## Density of states near the Fermi level and work function of films that contain tin

Each row is one of 12 films that contain tin. The columns give the density of states near the Fermi level and work function. These were calculated in SIESTA with PBE. The structures come from an earlier relaxation with PBEsol.

```
crystal,crystal structure,film,DOS within 0.2 eV of the Fermi level (states/eV per atom),work function (eV)
LiInSn(110),half-Heusler,7.1 Å,0.209,3.9
Al2Ni3Sn(110),–,"12 Å, Sn at the surface",0.504,4.0
Ni3Ag2Sn2(001),C2/m,10.0 Å,0.643,4.0
Ni3Sn4(001),C2/m,15.0 Å,0.559,4.1
PtSn4(001),Ccce,12.8 Å,0.453,4.1
CuAg2Sn(100),Pmn2_1,6.9 Å,0.319,4.3
FeRu2Sn(110),Heusler,8.7 Å,1.002,4.3
Cu2AgSn(100),Pmn2_1,6.7 Å,0.365,4.5
Cu3Sn(100),Pmmn,8.5 Å,0.311,4.5
CuAu2Sn(110),P4mm,7.5 Å,0.350,4.5
Si2GeSnC2(11-20),P3m1,7.0 Å,0.413,4.6
NiAg4AuSn2(100),–,"9 Å, Au at the surface",0.434,4.6
```

The density of states near the Fermi level and the work function show no clear relation in this table. The 4 crystals that contain copper have a mean density of states near the Fermi level of 0.336 states/eV per atom. The others have a mean of 0.527 states/eV per atom. The density of states near the Fermi level ranges from 0.209 states/eV per atom for LiInSn(110) to 1.002 states/eV per atom for FeRu2Sn(110).